# Values of formation energy, density, mean nearest-neighbour distance and maximum zone-centre phonon frequency without LO shift for crystals that contain platinum

Here 11 crystals that contain platinum are listed with formation energy, density, mean nearest-neighbour distance and maximum zone-centre phonon frequency without LO shift. These values were calculated in SevenNet with SevenNet-0.

| crystal | structure | formation energy (eV/atom) | density (g/cm³) | mean nearest-neighbour distance (Å) | max. phonon at Γ, no LO shift (cm⁻¹) |
|---|---|---|---|---|---|
| Mn2Ni3Pt3 | P4mm | -0.1831 | 13.77 | 2.53 | 244.82 |
| PtIrSi2 | P2_1/m | -0.7060 | 12.24 | 2.43 | 321.88 |
| Mn5Ni4Pt | P4/mmm | -0.1065 | 8.97 | 2.54 | 232.60 |
| NiCu5AgPt | Pmm2 | 0.0010 | 10.91 | 2.56 | 234.95 |
| MnFePt6 | P4/mmm | -0.2159 | 17.78 | 2.74 | 173.91 |
| CaPt3PbO8 | R3m | -1.0727 | 8.63 | 2.10 | 548.57 |
| TiCu2Pt | F-43m | -0.4570 | 11.05 | 2.62 | 165.54 |
| FePt | P4/mmm | -0.2259 | 14.83 | 2.70 | 139.18 |
| Pt3B | Pnma | -0.1496 | 18.03 | 2.13 | 504.76 |
| Ni3PtSi3Ge | Pm | -0.5042 | 8.21 | 2.35 | 358.54 |
| EuPdPtAs2 | P4/nmm | -0.7956 | 10.00 | 2.67 | 209.43 |

In most pairs of crystals, the one with the higher maximum zone-centre phonon frequency without LO shift has the smaller mean nearest-neighbour distance. The tendency fails for NiCu5AgPt and Mn5Ni4Pt. The maximum zone-centre phonon frequency without LO shift is 234.95 cm⁻¹ for NiCu5AgPt and 232.60 cm⁻¹ for Mn5Ni4Pt. The mean nearest-neighbour distance is 2.56 Å for NiCu5AgPt and 2.54 Å for Mn5Ni4Pt, so that of NiCu5AgPt is larger. At 2.74 Å, MnFePt6 has the largest mean nearest-neighbour distance in the table. At the other end stands CaPt3PbO8, with 2.10 Å. These results say nothing about whether each crystal can be synthesized. Some of the crystals exist only on paper.